### Crystals of space group I4/m that contain cobalt, calculated formation energy, lattice parameter c and mean nearest-neighbour distance

For 7 crystals of space group I4/m that contain cobalt, formation energy, lattice parameter c and mean nearest-neighbour distance were calculated with PET-OMat-S using UPET 0.3.1. The results are listed below.

| crystal | formation energy (eV/atom) | c (Å) | mean nearest-neighbour distance (Å) |
|---|---|---|---|
| Co4NiSi10 | -0.4455 | 5.3591 | 2.3144 |
| CoNi4Si10 | -0.3904 | 5.4017 | 2.3288 |
| Al4Co | -0.1690 | 3.7967 | 2.6597 |
| Co4W | 0.0334 | 3.5806 | 2.4710 |
| Co4Rh | 0.0414 | 3.5957 | 2.4849 |
| CoCu4 | 0.1298 | 4.4002 | 2.5301 |
| CoAu4 | 0.1361 | 5.0208 | 2.8229 |

The table shows a tendency for formation energy to be higher where mean nearest-neighbour distance is larger. Al4Co and Co4Rh run against this tendency. Al4Co has the larger mean nearest-neighbour distance, 2.6597 Å against 2.4849 Å, yet its formation energy is lower: -0.1690 eV/atom against 0.0414 eV/atom. At the top of the formation energy range is CoAu4 with 0.1361 eV/atom. At the bottom is Co4NiSi10 with -0.4455 eV/atom.